### A table of mean nearest-neighbour distance and Debye temperature for crystals that contain aluminium

The table lists the mean nearest-neighbour distance and Debye temperature of 14 crystals that contain aluminium, calculated with PET-MAD-S 1.6 in UPET.

| crystal | mean nearest-neighbour distance (Å) | elastic Debye temperature (K) |
|---|---|---|
| ScAl2InN4 (R-3m) | 2.1214 | 797.39 |
| AlGa3Sb2As2 (Pmm2) | 2.5439 | 294.23 |
| Al2In3Sb4P (R3m) | 2.6707 | 230.32 |
| Al3GaPd4 (R3) | 2.5702 | 376.81 |
| AlBN2 (P-4m2) | 1.6925 | 1229.83 |
| Li2Al3Ag3 (Pmmn) | 2.7203 | 298.29 |
| YAlIn2N4 (I-42m) | 2.0214 | 409.85 |
| AlIn4Sb2P3 (R3m) | 2.5821 | 252.82 |
| Sc3AlN4 (I4/mmm) | 2.1327 | 942.83 |
| AlGa3SbP3 (Amm2) | 2.4025 | 364.48 |
| Al2PN (R3m) | 2.0229 | 666.75 |
| YAl2InN4 (I-4) | 1.9853 | 508.42 |
| Al2GaSb2P (Cm) | 2.4777 | 317.56 |
| AlAgW2O8 (C2/c) | 1.8720 | 396.40 |

Crystals with a higher Debye temperature mostly have a smaller mean nearest-neighbour distance. The tendency does not hold for Sc3AlN4 and AlAgW2O8. Although the Debye temperature of Sc3AlN4 is higher (942.83 K against 396.40 K), its mean nearest-neighbour distance is larger (2.1327 Å against 1.8720 Å). The 6 crystals that contain nitrogen have a mean Debye temperature of 759.18 K, while the others have one of 316.36 K.